### Calculated mean nearest-neighbour distance and density across crystals that contain cadmium

We calculated the mean nearest-neighbour distance and density of 14 crystals that contain cadmium. The method was rev-vdW-DF2, and the program was Quantum ESPRESSO. The results fill the table below. No calculation went into the mean atomic mass. The formula determines it.

```
crystal      structure  mean nearest-neighbour distance (Å)  density (g/cm³)  mean atomic mass (u)
CdSnPbTe4          R3m                                3.061              7.2                 135.5
CdSe       zinc blende                                2.665              5.5                  95.7
CdBr2             R-3m                                2.801              5.1                  90.7
Cd2SeS            Amm2                                2.683              6.0                  84.0
CdPb2Cl6          P3m1                                2.831              4.7                  82.2
Cd4SnSeS4          R3m                                2.756              6.0                  77.6
CdPSe3             R-3                                2.341              5.1                  76.1
CdS             P3_221                                2.531              5.5                  72.2
ZnCdSeS          P-6m2                                2.470              4.6                  72.2
CdSnCl4           C2/m                                2.697              3.8                  62.2
CdSnF4            R-3m                                2.371              5.7                  51.2
CdSiS2           P-6m2                                2.377              3.8                  51.2
CdF2              Pnnm                                2.223              5.4                  50.1
Al2CdSnO6        P-3m1                                1.926              5.4                  38.1
```

Sort the crystals by mean nearest-neighbour distance, and the mean atomic mass mostly climbs along with it. The tendency does not hold for CdPb2Cl6 and CdSe. With 2.831 Å against 2.665 Å, CdPb2Cl6 has the larger mean nearest-neighbour distance, but with 82.2 u against 95.7 u, its mean atomic mass is lower. CdSnPbTe4 has the largest mean nearest-neighbour distance in the table, at 3.061 Å. Al2CdSnO6 has the smallest, at 1.926 Å.